**Films that contain cobalt: net spin moment per atom and work function**

We calculated net spin moment per atom and work function for 12 films that contain cobalt. The method was AM05. The program was SIESTA 5.4.2. The results are listed below. The crystal structures were relaxed with PBEsol before these calculations.

| crystal | crystal structure | film | net moment per atom (μB) | work function (eV) |
|---|---|---|---|---|
| Co5Pd(110) | P4/mmm | 3.6 Å | 1.57 | 4.52 |
| FeCo2Ni3(110) | P4mm | 6.9 Å | 1.36 | 4.44 |
| CoGe(110) | CsCl type | 8.2 Å | 0.11 | 4.46 |
| CoPd(111) | – | 8 Å, Pd at the surface | 0.94 | 5.10 |
| CoNiRh2(100) | – | 8 Å, Ni at the surface | 0.92 | 4.98 |
| Al2Co(11-20) | P-3m1 | 6.9 Å | 0.25 | 3.88 |
| Fe2Co(010) | Fmmm | 4.0 Å | 2.37 | 4.57 |
| AlCoRh2(100) | – | 8 Å, Al at the surface | 0.53 | 4.71 |
| CoCu(11-20) | R-3m | 6.2 Å | 0.84 | 4.30 |
| CoNi(10-10) | R-3m | 3.5 Å | 1.25 | 4.30 |
| Fe2Co3Ni3(111) | – | 8 Å, Co at the surface | 1.54 | 4.81 |
| CoRh2Ru(100) | – | 8 Å, Ru at the surface | 0.41 | 5.15 |

The net spin moment per atom ranges from 0.11 μB for CoGe(110) to 2.37 μB for Fe2Co(010). The work function does not follow the net spin moment per atom in any clear way here. The mean net spin moment per atom is 1.76 μB for the 3 crystals that contain iron. For the remaining crystals it is 0.76 μB.